# Table of densities for crystals that contain palladium

The table below lists the densities of 13 crystals that contain palladium, as I calculated them with TM in VASP. The column with the mean atomic mass is taken from the formula, not from the calculations.

| crystal | density (g/cm³) | mean atomic mass (u) |
|---|---|---|
| Pd2W (I4/mmm) | 14.661 | 132 |
| AuPd3 (Cmmm) | 14.009 | 129 |
| Pd3Sn7 (Im-3m) | 8.711 | 115 |
| Pd3Ru (Cu3Au type) | 12.133 | 105 |
| Pd2Mo (I4/mmm) | 11.416 | 103 |
| CuPd2Sn (P4/mmm) | 10.855 | 99 |
| ZnPd3 (Cmmm) | 11.177 | 96 |
| FePd3 (Cu3Au type) | 11.009 | 94 |
| AlPd3 (Cu3Au type) | 10.014 | 87 |
| Ga7Pd3 (Im-3m) | 8.081 | 81 |
| CuPdO2 (R-3m) | 7.558 | 50 |
| NiPdO2 (R-3m) | 7.710 | 49 |
| Mg7Pd3 (Im-3m) | 4.141 | 49 |

In this table the highest density belongs to Pd2W, with 14.661 g/cm³, and the lowest density to Mg7Pd3, with 4.141 g/cm³. I find that a higher density usually goes with a higher mean atomic mass here. One deviation concerns ZnPd3 and Pd3Sn7: with 11.177 g/cm³ against 8.711 g/cm³, ZnPd3 has the higher density, yet its mean atomic mass, 96 u, is lower than the 115 u of Pd3Sn7. I find Pd3Sn7 to be less dense than ZnPd3 despite its heavier atoms. Each atom occupies more space (21.925 Å³ against 14.287 Å³), and that accounts for the difference.